**Crystals that contain tantalum and their elastic constant C44 and Poisson's ratio**

Below you'll find the elastic constant C44 and Poisson's ratio of 7 crystals that contain tantalum. Everything was calculated in SevenNet at the SevenNet-0 level. Just to be clear, the mean atomic mass comes from the formula, not from the calculations.

| crystal | structure | C44 (GPa) | mean atomic mass (u) | Poisson's ratio |
|---|---|---|---|---|
| Ta2SeC | P-6m2 | 56.6 | 113 | 0.357 |
| TaN | I4_1md | 136.8 | 97 | 0.308 |
| TaW2C3 | P-6m2 | 112.5 | 97 | 0.338 |
| TaNbMoP3 | R3 | 94.9 | 77 | 0.328 |
| TiTa3Cr2C6 | P3 | 46.6 | 64 | 0.393 |
| Ti2TaSiC2 | P-6m2 | 105.6 | 55 | 0.307 |
| YTaSiGeO8 | I-4 | 38.9 | 42 | 0.357 |

Crystals with a higher Poisson's ratio mostly have a lower elastic constant C44. TaN and Ti2TaSiC2 don't follow the trend. The Poisson's ratio of TaN is 0.308, that of Ti2TaSiC2 0.307, yet TaN has the higher elastic constant C44: 136.8 GPa against 105.6 GPa.